Below are calculated values of effective electron mass and minimum direct gap for 6 crystals of three elements. The calculations used AM05 in SIESTA 5.4.2. Before these calculations, each structure had been relaxed with HSE06. The mean atomic mass is given for reference. It follows from the formula alone.

```
crystal   structure  mean atomic mass (u)  electron mass (mₑ)  minimum direct gap (eV)
Ga2TeSe2         P1                 85.00                0.15                      1.2
ScInS2     P6_3/mmc                 55.97                0.40                      1.4
GaCuO2         R-3m                 41.32                0.44                      1.6
CuScO2         R-3m                 35.12                0.71                      2.3
Au2MoO4      spinel                 79.13                1.59                      0.6
Li2MoO4      spinel                 24.83                2.24                      4.0
```

Of all entries, Li2MoO4 shows the largest effective electron mass (2.24 mₑ). The smallest effective electron mass belongs to Ga2TeSe2 (0.15 mₑ). Where the effective electron mass is larger, the mean atomic mass is mostly lower. Compare Au2MoO4 with GaCuO2. The effective electron mass of Au2MoO4 is larger, at 1.59 mₑ versus 0.44 mₑ. Its mean atomic mass, at 79.13 u versus 41.32 u, is higher all the same.